### Computed mean nearest-neighbour distance and minimum optical phonon frequency for crystals that contain nitrogen

For 15 crystals that contain nitrogen, we calculated mean nearest-neighbour distance and minimum optical phonon frequency with PET-OMAD-S in UPET. The results are in the table. Mean atomic masses come from the formulas, not from the calculations.

```
crystal,structure,mean atomic mass (u),mean nearest-neighbour distance (Å),min. optical phonon at Γ (cm⁻¹)
Hf2TiN3,P-3m1,74.48,2.19,109
Hf2Ta5N7,C2/m,97.13,2.18,-127
Mg2Ge2N3Cl3,R3,34.22,2.10,84
ZrTiN,Cmmm,51.03,2.13,136
Al2B2SbN3,Amm2,29.92,1.66,-148
Al2B2PN3,Amm2,18.57,1.77,56
Hf2Nb2MoN5,I4mm,70.88,2.17,-86
ZrHf4N5,R-3m,87.52,2.24,83
ZrNbN2,I4_1/amd,53.04,2.22,-145
Sb4N5,I4/m,61.90,2.17,-198
LiHgN,half-Heusler,73.85,2.34,157
Sc5InN6,Cm,35.30,2.13,128
HfSiGeN4,I2_12_12_1,47.89,1.81,-26
Ga4P3N,P-4m2,48.23,2.23,81
GaInSbN,P3m1,80.08,2.19,52
```

In mean nearest-neighbour distance, Al2B2SbN3 sits at the bottom with 1.66 Å. LiHgN sits at the top with 2.34 Å. In most cases, the crystal with the higher mean atomic mass also has the larger mean nearest-neighbour distance. The trend fails for Hf2Ta5N7 and LiHgN. Hf2Ta5N7 has the higher mean atomic mass of the two, 97.13 u against 73.85 u. Still, its mean nearest-neighbour distance is smaller, at 2.18 Å against 2.34 Å. The mean atomic mass of HfSiGeN4 is 47.89 u, close to the 48.23 u of Ga4P3N. Yet the mean nearest-neighbour distance is 1.81 Å for HfSiGeN4 and 2.23 Å for Ga4P3N. Imaginary phonon frequencies appear in the table as negative numbers. Any one of them shows that the structure is not stable as it is.